**Crystals of space group F-43m that contain oxygen and their calculated lattice parameter a and density**

The table lists the lattice parameter a and density of 11 crystals of space group F-43m that contain oxygen. All values were calculated with PET-OMat-S+D3(BJ) in UPET 0.3.1.

| crystal | a (Å) | density (g/cm³) |
|---|---|---|
| KLaMgMoO6 | 7.89 | 5.332 |
| KClO4 | 7.50 | 2.178 |
| NaLaMgMoO6 | 7.82 | 5.257 |
| CsClO4 | 7.95 | 3.077 |
| RbClO4 | 7.67 | 2.724 |
| BaSrMnWO6 | 8.20 | 6.751 |
| BeMoO4 | 7.80 | 2.365 |
| MgZnIn4O8 | 8.99 | 6.183 |
| SrZrTiPbO6 | 8.08 | 6.667 |
| RbLaMgMoO6 | 7.95 | 5.820 |
| LaMgTlMoO6 | 7.96 | 7.360 |

No crystal in the table has a lattice parameter a above that of MgZnIn4O8, which is 8.99 Å. None has a lattice parameter a below that of KClO4, which is 7.50 Å. As a rule, a higher density goes with a larger lattice parameter a in this table. LaMgTlMoO6 and MgZnIn4O8 form an exception. LaMgTlMoO6 has the higher density of the two, with 7.360 g/cm³ against 6.183 g/cm³. Its lattice parameter a, however, is smaller, with 7.96 Å against 8.99 Å.